Each of the 10 point defects in crystals that contain zirconium in the table was calculated with SevenNet-0 in SevenNet, and the columns give the resulting maximum shift of a host atom and outward shift of the neighbours.

| crystal | crystal structure | defect | max. shift of a host atom (Å) | mean outward shift of neighbours (Å) |
|---|---|---|---|---|
| Zr2Fe | I4/mcm | Fe-on-Zr antisite, cell of 24 atoms | 0.28 | -0.07 |
| Zr3HfO8 | Amm2 | Hf-on-Zr antisite (site 2 of 2), cell of 24 atoms | 0.04 | -0.04 |
| Zr2Al3In3 | P-4m2 | Al vacancy (next to 4 Al, 4 In and 4 Zr), cell of 31 atoms | 0.20 | -0.01 |
| Zr2TiSe6 | – | Ti vacancy, sheet, cell of 35 atoms | 0.16 | 0.04 |
| ZrTiN2 | R-3m | Zr-on-Ti antisite, cell of 28 atoms | 0.05 | 0.05 |
| BaZr2PbO6 | Pmm2 | O vacancy (2-fold site), cell of 29 atoms | 0.72 | 0.05 |
| Zr2HfTiO8 | C222 | O vacancy (next to 1 Ti and 2 Zr), cell of 35 atoms | 0.16 | 0.05 |
| ZrTaC2 | P4/mmm | C vacancy (next to 4 Ta and 2 Zr), −1.6% biaxial strain in the (001) plane, cell of 31 atoms | 0.08 | 0.06 |
| ZrHf2Te2S4 | – | Te-on-Hf antisite, sheet, cell of 36 atoms | 0.23 | 0.16 |
| ZrHfSi2O8 | I-4m2 | Zr-on-Si antisite (site 1 of 2), cell of 36 atoms | 0.28 | 0.25 |

Of all entries, the O vacancy in BaZr2PbO6 has the largest maximum shift of a host atom, 0.72 Å, and the Hf-on-Zr antisite in Zr3HfO8 the smallest, 0.04 Å. Across the table, knowing the maximum shift of a host atom of a crystal says little about its outward shift of the neighbours.